## Table of maximum atomic spin moment, degree of spin polarisation near the Fermi level and density of states near the Fermi level for crystals of three elements

This table holds maximum atomic spin moment, degree of spin polarisation near the Fermi level and density of states near the Fermi level for 6 crystals of three elements. The values come from vdW-DF-cx calculations run in SIESTA 5.4.2. The geometries were taken from an earlier relaxation with rev-vdW-DF2. The mean atomic mass needs no calculation, since the formula already fixes it.

| crystal | mean atomic mass (u) | max. spin moment of an atom (μB) | degree of spin polarisation (%) | DOS within 0.2 eV of the Fermi level (states/eV per atom) |
|---|---|---|---|---|
| ReMoS4 (P-6m2) | 68.40 | 0.4 | 20 | 0.613 |
| VMoTe4 (P-6m2) | 109.55 | 1.0 | 30 | 0.247 |
| CrTeSe (P3m1) | 86.19 | 2.6 | 53 | 0.510 |
| CrMoTe4 (P-6m2) | 109.72 | 2.4 | 78 | 0.378 |
| FeNiI4 (C2/m) | 103.69 | 3.5 | 85 | 0.880 |
| FeNiBr4 (C2/m) | 72.36 | 3.6 | 100 | 0.785 |

In most pairs, the crystal with the larger maximum atomic spin moment also has the higher degree of spin polarisation near the Fermi level. Compare CrTeSe with CrMoTe4. With 2.6 μB, CrTeSe has a larger maximum atomic spin moment than CrMoTe4 (2.4 μB), and still its degree of spin polarisation near the Fermi level of 53 % is lower than that of CrMoTe4, which is 78 %.